Defect formation energy and maximum gap near the Fermi level for a set of point defects in crystals that contain indium

The table lists defect formation energy and maximum gap near the Fermi level for 16 point defects in crystals that contain indium. All values were calculated with PBEsol in VASP 6.6.1.

| crystal | crystal structure | defect | defect formation energy (eV) | max. gap near the Fermi level (eV) |
|---|---|---|---|---|
| Y2InN3 | I4/mmm | Y-on-In antisite, cell of 30 atoms | −4.1 | 0.6 |
| AlGaIn2O6 | P-6m2 | Al-on-In antisite, cell of 40 atoms | −2.9 | 1.7 |
| ScAlIn2N4 | C2/m | Al-on-In antisite, cell of 32 atoms | −2.5 | 1.6 |
| Ga3InP4 | P-43m | O interstitial, cell of 33 atoms | −1.4 | 1.2 |
| Al3In2Sb3As2 | Cm | Al-on-In antisite (next to 1 As and 3 Sb), cell of 30 atoms | −0.2 | 0.5 |
| InAlSb2 | P-4m2 | In-on-Al antisite, cell of 32 atoms | 0.1 | 0.5 |
| ScInN2 | P3m1 | O interstitial, cell of 37 atoms | 0.4 | 1.4 |
| AlGaIn2P4 | R3m | Ga-on-Al antisite, cell of 32 atoms | 0.4 | 0.8 |
| Sc2AlIn2N5 | Imm2 | N vacancy (site 1 of 5), cell of 29 atoms | 2.0 | 0.6 |
| Sc2AlIn3N6 | Pm | N vacancy (next to 2 Al, 3 In and 1 Sc), cell of 23 atoms | 2.5 | 0.9 |
| In5AsP4 | Cm | P vacancy (site 2 of 4), cell of 29 atoms | 2.6 | 0.6 |
| Y3Sc4InN8 | Pmmm | N vacancy (next to 4 Sc and 2 Y), cell of 31 atoms | 3.5 | 0.3 |
| ScInO3 | R32 | Cu interstitial, cell of 41 atoms | 3.9 | 1.3 |
| Al2GaInN4 | Pm | N vacancy (site 3 of 4), cell of 31 atoms | 4.0 | 2.2 |
| NaInO2 | R-3m | O vacancy, cell of 27 atoms | 4.3 | 1.5 |
| ScGa2InO6 | P-3m1 | Ga vacancy, cell of 29 atoms | 9.5 | 2.1 |

The defect formation energy and the maximum gap near the Fermi level show no clear relation in this table. Averaged over the 4 crystals that contain oxygen, the maximum gap near the Fermi level is 1.6 eV. The remaining crystals give 0.9 eV. We consider neutral defects only. Each energy assumes that atoms are exchanged with the pure elements.